Crystals of space group P31m: formation energy, lattice parameter a, band gap and density

The following table contains calculated values of formation energy, lattice parameter a, band gap and density for 10 crystals of space group P31m. The calculations were carried out in the unnamed code with PBE+D3(BJ). With PBE+D3(BJ), band gaps usually come out smaller than those found by measurement.

| crystal | formation energy (eV/atom) | a (Å) | band gap (eV) | density (g/cm³) |
|---|---|---|---|---|
| Ga9In3TeSe2S9 | −0.605 | 6.46 | 1.02 | 4.5 |
| Al5GaTl6Se9S3 | −0.373 | 6.71 | 0.48 | 5.8 |
| Ga12Te9SeS2 | −0.363 | 6.90 | 0.40 | 5.2 |
| Hf3Sn3TeSe5S6 | −0.927 | 6.45 | 0.28 | 6.1 |
| Zn6P3Br2Cl | −0.416 | 6.88 | 0.00 | 4.1 |
| TaNb5Se3O9 | −1.799 | 5.29 | 0.00 | 6.7 |
| Zn6Bi3BrCl2 | −0.109 | 7.86 | 0.00 | 5.5 |
| Zn6P3BrCl2 | −0.425 | 6.86 | 0.00 | 3.9 |
| Zn6As3BrCl2 | −0.359 | 7.11 | 0.00 | 4.4 |
| Zn6Sb3BrCl2 | −0.215 | 7.60 | 0.00 | 4.6 |

When the crystals are compared in pairs, the one with the higher formation energy usually also has the larger lattice parameter a. The trend does not hold everywhere. Compared with Zn6P3Br2Cl, Al5GaTl6Se9S3 has a higher formation energy (−0.373 eV/atom against −0.416 eV/atom), but its lattice parameter a is smaller (6.71 Å against 6.88 Å).

For Zn6Bi3BrCl2, the formation energy is highest in the table, at −0.109 eV/atom. For TaNb5Se3O9, it is lowest, at −1.799 eV/atom. A single element is replaced by the next one down its group in the series Zn6P3BrCl2 −0.425 eV/atom, Zn6As3BrCl2 −0.359 eV/atom, Zn6Sb3BrCl2 −0.215 eV/atom, Zn6Bi3BrCl2 −0.109 eV/atom. At each step, the formation energy rises.